This table gives the mean nearest-neighbour distance and work function of 13 films with (0001) faces, as obtained from PBE calculations carried out in GPAW 26.7.0.

```
crystal        crystal structure                     film  mean nearest-neighbour distance (Å)  work function (eV)
NbC(0001)                      –   9 Å, Nb at the surface                                2.100               3.533
TaNbC2(0001)                   –   9 Å, Ta at the surface                                2.100               3.632
Mn3Sn(0001)             P6_3/mmc                    6.5 Å                                2.578               4.367
TaSiGe(0001)              P3_212                    8.9 Å                                2.603               4.294
Al3Cu2(0001)                   –  12 Å, Cu at the surface                                2.610               4.602
Ru3Mo2(0001)                   –  11 Å, Mo at the surface                                2.665               4.902
Ti(0001)                     hcp                    9.3 Å                                2.744               4.440
Te(0001)                  P3_221                    9.9 Å                                2.807               4.480
Ag3Ge2(0001)                   –  12 Å, Ge at the surface                                2.895               4.200
Mg6CdPb(0001)                  –  10 Å, Pb at the surface                                3.117               3.695
SnPb(0001)                     –  12 Å, Sn at the surface                                3.367               4.068
Pb(0001)                       –  15 Å, Pb at the surface                                3.473               3.779
InPb(0001)                     –  12 Å, In at the surface                                3.510               4.092
```

At the two ends of the range in work function are Ru3Mo2(0001), with 4.902 eV, and NbC(0001), with 3.533 eV. We find no clear connection between the mean nearest-neighbour distance and the work function for these crystals. For the 4 crystals that contain lead, the mean work function comes to 3.908 eV. The other crystals give a mean of 4.272 eV.